The table lists the defect formation energy, density of states near the Fermi level and maximum shift of a host atom of 10 hydrogen interstitials in crystals that contain platinum. All values were calculated with PBEsol in the unnamed code.

| crystal | crystal structure | defect | defect formation energy (eV) | DOS within 0.4 eV of the Fermi level (states/eV per atom) | max. shift of a host atom (Å) |
|---|---|---|---|---|---|
| Pt4Si3Ge | Pm | H interstitial, cell of 33 atoms | 1.29 | 0.3 | 0.23 |
| Pt2Sn3 | P6_3/mmc | H interstitial, cell of 31 atoms | 0.80 | 0.3 | 0.18 |
| Al4NiPt3 | R3 | H interstitial, cell of 33 atoms | 0.52 | 0.1 | 0.16 |
| CoPtSi2 | Pmn2_1 | H interstitial, cell of 33 atoms | 0.47 | 0.2 | 0.14 |
| NaPt3B | P6/mmm | H interstitial, cell of 31 atoms | -0.04 | 0.3 | 0.10 |
| ZnAgPt2 | Pmmm | H interstitial, +1% biaxial strain in the (100) plane, cell of 33 atoms | -0.14 | 0.3 | 0.07 |
| MgNbPt2 | P4/mmm | H interstitial, cell of 33 atoms | 0.12 | 0.4 | 0.06 |
| Co2NiPt | Pmmm | H interstitial, cell of 33 atoms | 0.26 | 1.1 | 0.06 |
| Ta8Pt | I4/mmm | H interstitial, cell of 28 atoms | -0.36 | 0.7 | 0.05 |
| Sc2MnPt9 | P4/mmm | H interstitial, cell of 25 atoms | 0.22 | 0.6 | 0.04 |

The largest maximum shift of a host atom in the table belongs to the H interstitial in Pt4Si3Ge, at 0.23 Å. The smallest belongs to the H interstitial in Sc2MnPt9, at 0.04 Å. Compare the maximum shift of a host atom with the density of states near the Fermi level. Where the maximum shift of a host atom is larger, the density of states near the Fermi level tends to be lower. Not every pair follows the trend. For the H interstitial in Pt4Si3Ge, the maximum shift of a host atom is 0.23 Å and the density of states near the Fermi level is 0.3 states/eV per atom. For the H interstitial in CoPtSi2, they are 0.14 Å and 0.2 states/eV per atom. So the H interstitial in Pt4Si3Ge has the larger maximum shift of a host atom but the higher density of states near the Fermi level. Compare the H interstitial in Co2NiPt with the H interstitial in Sc2MnPt9. The maximum shift of a host atom is 0.06 Å for the H interstitial in Co2NiPt and 0.04 Å for the H interstitial in Sc2MnPt9. The H interstitial in Co2NiPt thus has the larger maximum shift of a host atom. Its density of states near the Fermi level is nevertheless higher, with 1.1 states/eV per atom versus 0.6 states/eV per atom. This is another exception.